# Calculated Debye temperature, elastic constant C13 and mean nearest-neighbour distance for crystals of space group P3m1 that contain phosphorus

The table below lists Debye temperature, elastic constant C13 and mean nearest-neighbour distance for 9 crystals of space group P3m1 that contain phosphorus. All values were calculated with MACE-MPA-0 in MACE. These results do not tell us which of the crystals can be made. Some have never been made and exist only on paper.

| crystal | elastic Debye temperature (K) | C13 (GPa) | mean nearest-neighbour distance (Å) |
|---|---|---|---|
| In3SbP2 | 219.14 | 34.65 | 2.62 |
| GaIn2As2P | 249.34 | 34.28 | 2.55 |
| GaIn2AsP2 | 271.37 | 37.82 | 2.50 |
| BaZn2AsP | 271.80 | 38.84 | 2.66 |
| FeMoBiP | 277.27 | 66.72 | 2.46 |
| In2PN | 278.39 | 53.81 | 2.28 |
| Al4Ga2As5P | 346.63 | 45.38 | 2.46 |
| FeMoSbP | 351.34 | 103.48 | 2.42 |
| FeMoAsP | 478.64 | 162.90 | 2.35 |

For Debye temperature, FeMoAsP is at the top with 478.64 K. In3SbP2 is at the bottom with 219.14 K. Crystals with a higher elastic constant C13 mostly have a higher Debye temperature as well. It is a tendency, not a strict rule.

Compare FeMoBiP with Al4Ga2As5P. FeMoBiP has the higher elastic constant C13 of the two, 66.72 GPa against 45.38 GPa. Its Debye temperature is still lower, 277.27 K against 346.63 K. The 3 crystals that contain molybdenum have a mean Debye temperature of 369.08 K. The others average 272.78 K.